**A look at Grüneisen parameter, density, heat capacity at 300 K and Poisson's ratio in crystals of space group Pm-3m**

Here are 16 crystals of space group Pm-3m, each with its Grüneisen parameter, density, heat capacity at 300 K and Poisson's ratio. The numbers come from calculations with PBEsol, run in Quantum ESPRESSO.

```
crystal,Grüneisen parameter at 300 K,density (g/cm³),isobaric heat capacity at 300 K (J/(K·mol of atoms)),Poisson's ratio
KNa3F4,1.9,2.639,25,0.252
KNa3Br4,1.8,3.096,26,0.271
BaCa3S4,1.6,3.168,24,0.242
Li8Te3S,1.3,3.194,23,0.209
Na4IBr3,1.8,3.398,26,0.267
Rb4IBr3,1.7,3.465,26,0.287
BaSr3S4,1.5,3.906,24,0.244
Sr3CaTe4,1.5,4.835,25,0.245
Ba4Se3S,1.5,4.930,25,0.263
Sc3InN,1.4,5.084,22,0.192
LaSc3As4,1.6,5.333,24,0.249
Sr3PbO,1.5,6.023,24,0.181
La3InN,1.2,6.960,24,0.240
Y3PbC,1.3,7.054,23,0.199
SrPb3Se4,2.3,7.397,26,0.274
Hf3NbC4,1.8,11.810,19,0.204
```

Crystals with a higher heat capacity at 300 K tend to have a higher Poisson's ratio as well. Sr3PbO and Li8Te3S go against this tendency. Sr3PbO has the higher heat capacity at 300 K, 24 J/(K·mol of atoms) against 23 J/(K·mol of atoms). Yet its Poisson's ratio is lower, 0.181 against 0.209. The Poisson's ratio spans a range from 0.181 for Sr3PbO to 0.287 for Rb4IBr3. Crystals that contain bromine number 3 here. They have a mean Poisson's ratio of 0.275, while the others have one of 0.230.